## Table of band gap, mean nearest-neighbour distance and ionisation energy for single layers that contain oxygen

The table lists the band gap, mean nearest-neighbour distance and ionisation energy of 17 single layers that contain oxygen, calculated with PBE in GPAW.

| crystal | band gap (eV) | mean nearest-neighbour distance (Å) | ionisation energy (eV) |
|---|---|---|---|
| Sn2Pb2S3O | 1.76 | 2.436 | 4.3 |
| Pb4SO3 | 1.52 | 2.394 | 4.2 |
| Sn2Pb2SO3 | 1.92 | 2.223 | 4.5 |
| BaBi2O4 | 2.97 | 2.169 | 4.8 |
| CaSnO2 | 1.85 | 2.157 | 3.8 |
| VIBrO | 0.75 | 2.152 | 5.7 |
| SrBi2O4 | 2.82 | 2.143 | 4.8 |
| SnO2 | 2.68 | 2.115 | 8.3 |
| WO2 | 1.38 | 2.051 | 6.3 |
| WMoO4 | 1.09 | 2.035 | 6.5 |
| MgO | 2.94 | 2.002 | 4.9 |
| GeSnO4 | 2.80 | 1.980 | 8.4 |
| V2Sn3O8 | 2.15 | 1.823 | 5.6 |
| GeO2 | 3.00 | 1.803 | 8.4 |
| MoO3 | 2.25 | 1.758 | 8.5 |
| LiBrO4 | 3.12 | 1.734 | 8.2 |
| CrPO4 | 1.80 | 1.643 | 7.1 |

The highest ionisation energy belongs to MoO3 (8.5 eV) and the lowest to CaSnO2 (3.8 eV). Crystals with a larger mean nearest-neighbour distance mostly have a lower ionisation energy. The tendency does not hold for SnO2 and V2Sn3O8. Although SnO2 has the larger mean nearest-neighbour distance of the two (2.115 Å, 1.823 Å), its ionisation energy of 8.3 eV is higher than the 5.6 eV of V2Sn3O8. Crystals that contain lead (3 of them) have an average ionisation energy of 4.3 eV, and the others one of 6.5 eV. The mean nearest-neighbour distance hardly differs between V2Sn3O8 and GeO2 (1.823 Å, 1.803 Å), while the ionisation energy does: 5.6 eV against 8.4 eV.